## Volume per atom, density, formation energy and band gap of crystals of space group I-42d

This table gives calculated volume per atom, density, formation energy and band gap for 9 crystals of space group I-42d. The calculations used SCAN and were run in VASP.

\begin{tabular}{lrrrr}
\hline
crystal & volume per atom (Å³) & density (g/cm³) & formation energy (eV/atom) & band gap (eV) \\
\hline
CdGeAs2 & 25.2 & 5.5 & -0.1181 & 0.00 \\
SiSnAs2 & 24.2 & 5.1 & 0.1307 & 0.00 \\
GaAgTe2 & 30.2 & 6.0 & -0.2740 & 0.47 \\
CdSiAs2 & 23.8 & 5.1 & -0.1676 & 1.02 \\
AlAgSe2 & 24.4 & 5.0 & -0.7069 & 1.71 \\
NaGaTe2 & 33.6 & 4.3 & -0.6453 & 1.79 \\
MgSiN2 & 10.5 & 3.2 & -1.4022 & 4.03 \\
BeSiN2 & 8.3 & 3.3 & -1.4631 & 4.21 \\
CaSiN2 & 12.0 & 3.3 & -1.4792 & 4.50 \\
\hline
\end{tabular}

On the whole, the formation energy drops as the band gap rises, though not in every case. CdSiAs2 and GaAgTe2 run the other way. The band gap of CdSiAs2, at 1.02 eV, is larger than the 0.47 eV of GaAgTe2, yet the formation energy of CdSiAs2 is higher, at −0.1676 eV/atom against −0.2740 eV/atom. In the series BeSiN2 −1.4631 eV/atom, MgSiN2 −1.4022 eV/atom, CaSiN2 −1.4792 eV/atom, one element moves down its group, but the formation energy neither rises nor falls throughout.